### Crystals that contain aluminium: density, volume per atom and Young's modulus

The table below contains 16 crystals that contain aluminium. For each of them it gives the density, volume per atom and Young's modulus, which were calculated with PET-OMat-S using UPET 0.3.1.

\begin{tabular}{lrrrr}
\hline
crystal & structure & density (g/cm³) & volume per atom (Å³) & Young's modulus (GPa) \\
\hline
Al5In2Sb5P2 & Cm & 4.285 & 28.7 & 70.58 \\
TiAl2GaSb2As2 & Pmm2 & 4.315 & 27.2 & 40.57 \\
Cs2AlAgBr6 & Fm-3m & 4.470 & 32.7 & 16.11 \\
GaAlSb2 & Pmn2\_1 & 4.686 & 30.1 & 69.68 \\
AlIn4BAs5P & Cm & 4.989 & 25.0 & 78.39 \\
AlTlAsP & P3m1 & 5.433 & 25.8 & 70.11 \\
Al2CoCu & R3m & 5.488 & 13.3 & 130.34 \\
AlIn2N3 & Cmc2\_1 & 5.911 & 14.0 & 178.30 \\
NbV2Al & Ama2 & 6.053 & 15.2 & 63.83 \\
AlCo & CsCl type & 6.155 & 11.6 & 256.08 \\
Sc4AlGaIn4N10 & Pm & 6.241 & 11.7 & 242.10 \\
TiTaAl2 & I4/mmm & 7.154 & 16.4 & 181.81 \\
Al4Ir2Ru2Mo & P3m1 & 8.527 & 17.1 & 79.62 \\
TiAlCoIr & Pmmm & 9.905 & 13.7 & 210.20 \\
AlCoAgIr & F-43m & 11.252 & 14.2 & 78.48 \\
La2AlPt3 & R-3m & 12.156 & 20.3 & 89.41 \\
\hline
\end{tabular}

AlCo has the highest Young's modulus in this set, 256.08 GPa, while Cs2AlAgBr6 has the lowest, 16.11 GPa. The volume per atom and the Young's modulus tend to run in opposite directions here: a larger volume per atom usually comes with a lower Young's modulus. Not every pair follows the trend. AlIn4BAs5P, whose volume per atom is larger than that of NbV2Al (25.0 Å³ versus 15.2 Å³), has a Young's modulus of 78.39 GPa, which is higher than the 63.83 GPa found for NbV2Al. The same kind of exception appears for GaAlSb2 and TiAl2GaSb2As2. Although GaAlSb2 has the larger volume per atom, with 30.1 Å³ against 27.2 Å³, the Young's modulus of GaAlSb2 is higher, at 69.68 GPa compared with 40.57 GPa for TiAl2GaSb2As2. The mean Young's modulus is 168.78 GPa for the 4 crystals that contain cobalt and 98.38 GPa for all the others. Although AlIn2N3 and AlCoAgIr are almost equal in volume per atom (14.0 Å³ against 14.2 Å³), the Young's modulus of AlIn2N3 is 178.30 GPa and that of AlCoAgIr is 78.48 GPa.